Minimum direct gaps of crystals of space group R3m

We look at 10 crystals of space group R3m. The table gives their minimum direct gaps. The values were calculated in VASP 6.6.1 with LAK. The atomic positions and cells had already been relaxed with r2SCAN. Note the mean atomic mass column. It is taken from the formula, not from the calculations.

```
crystal,mean atomic mass (u),minimum direct gap (eV)
AlIn4Sb5,109.5,0.560
AlIn4N5,55.6,0.634
Ga5SbAsP3,63.8,0.399
HfSiSn2O8,47.7,3.478
AlGa4Sb5,91.5,0.747
GaIn4As5,90.4,0.378
CsBrO3,52.2,4.559
Al2SbAs,62.7,1.302
GaAlN2,31.2,3.636
WSiSn2O8,48.1,2.683
```

Of all the crystals, CsBrO3 has the largest minimum direct gap. It is 4.559 eV. At the other end stands GaIn4As5, with 0.378 eV. As a rule, the mean atomic mass is lower in the crystals whose minimum direct gap is larger. The rule is not strict.

AlIn4Sb5 has a larger minimum direct gap than GaIn4As5 (0.560 eV against 0.378 eV). Yet its mean atomic mass is higher: 109.5 u against 90.4 u. The tendency fails for AlGa4Sb5 and Ga5SbAsP3 too. For AlGa4Sb5, the minimum direct gap is 0.747 eV. For Ga5SbAsP3, it is 0.399 eV. So AlGa4Sb5 has the larger minimum direct gap. But the mean atomic mass of AlGa4Sb5 is 91.5 u, and that of Ga5SbAsP3 is 63.8 u. The mean atomic mass of AlGa4Sb5 is therefore higher.